The table below lists density, mean nearest-neighbour distance and formation energy for 7 crystals of space group I4/mmm that contain platinum. All values were calculated at the MACE-MPA-0 level with MACE.

| crystal | density (g/cm³) | mean nearest-neighbour distance (Å) | formation energy (eV/atom) |
|---|---|---|---|
| Ga2Pd5Pt | 11.7 | 2.79 | -0.46 |
| Mn2CoNi12Pt | 9.6 | 2.51 | -0.06 |
| Pt3Mo | 18.4 | 2.79 | -0.27 |
| CoPt2 | 17.4 | 2.64 | -0.10 |
| Fe12Pt2SiGe | 9.7 | 2.55 | -0.11 |
| YPt2Si2 | 10.3 | 2.55 | -1.04 |
| LaPt2Si2 | 10.5 | 2.64 | -1.04 |

At the upper end of the density range is Pt3Mo with 18.4 g/cm³. At the lower end is Mn2CoNi12Pt with 9.6 g/cm³. A higher density mostly goes with a larger mean nearest-neighbour distance in this set. A counterexample is CoPt2 against Ga2Pd5Pt: its density is higher (17.4 g/cm³ against 11.7 g/cm³), but its mean nearest-neighbour distance of 2.64 Å is smaller than the 2.79 Å of Ga2Pd5Pt. For the 3 crystals in the table that contain silicon, the density averages 10.2 g/cm³. The remaining crystals average 14.3 g/cm³.